# On the minimum optical phonon frequency, density, shear modulus and Poisson's ratio of crystals that contain platinum

PBEsol calculations in Quantum ESPRESSO 7.5 give the minimum optical phonon frequency, density, shear modulus and Poisson's ratio shown below for 6 crystals that contain platinum.

```
crystal     structure  min. optical phonon at Γ (cm⁻¹)  density (g/cm³)  shear modulus (GPa)  Poisson's ratio
AuPt3      Cu3Au type                              117            21.03                   65           0.3848
TaInPt   half-Heusler                              152            13.72                   71           0.3222
NaPt2     cubic Laves                               73            13.16                   78           0.2701
Li2GaPt         F-43m                              154             8.62                   36           0.3259
K2Pt     antifluorite                               95             4.42                    8           0.3053
K2PtCl4        P4/mmm                               80             3.49                    8           0.2572
```

Of all entries, AuPt3 has the highest density, at 21.03 g/cm³, and K2PtCl4 the lowest, at 3.49 g/cm³. Crystals whose shear modulus is higher tend to have a higher density as well. This does not hold for NaPt2 and AuPt3. Although NaPt2 has the higher shear modulus (78 GPa against 65 GPa), its density of 13.16 g/cm³ is lower than the 21.03 g/cm³ of AuPt3.